**Crystals of four elements: band gaps**

For 8 crystals of four elements, the band gaps were calculated with VASP at the MN12-SX level and are given in the table. Before the calculations, the structures were relaxed using HSE06. The column of mean atomic mass is derived from the formula of each crystal rather than calculated.

| crystal | mean atomic mass (u) | band gap (eV) |
|---|---|---|
| LaYSi2O7 (C2) | 36.0 | 6.1 |
| LaYSi2O7 (C2/m) | 36.0 | 6.0 |
| Sc3Al3WO12 (R3) | 31.1 | 5.3 |
| Sc3Ga3WO12 (R3) | 37.9 | 5.2 |
| Mg2GaAgS4 (I-42m) | 44.3 | 3.2 |
| Mg2InAgS4 (I-42m) | 49.9 | 2.7 |
| Cu4SiGeS6 (P1) | 45.6 | 1.6 |
| Zn3SiGe2P6 (C2) | 46.3 | 0.8 |

The mean atomic mass and the band gap tend to change in opposite directions: crystals with a higher mean atomic mass mostly have a smaller band gap. LaYSi2O7 (C2) has a higher mean atomic mass than Sc3Al3WO12 (36.0 u against 31.1 u), but its band gap is larger (6.1 eV against 5.3 eV). Averaged over the 4 crystals that contain oxygen, the band gap is 5.7 eV, compared with 2.1 eV for the remaining crystals. With 6.1 eV, LaYSi2O7 (C2) has the largest band gap in the table, while Zn3SiGe2P6 has the smallest, 0.8 eV.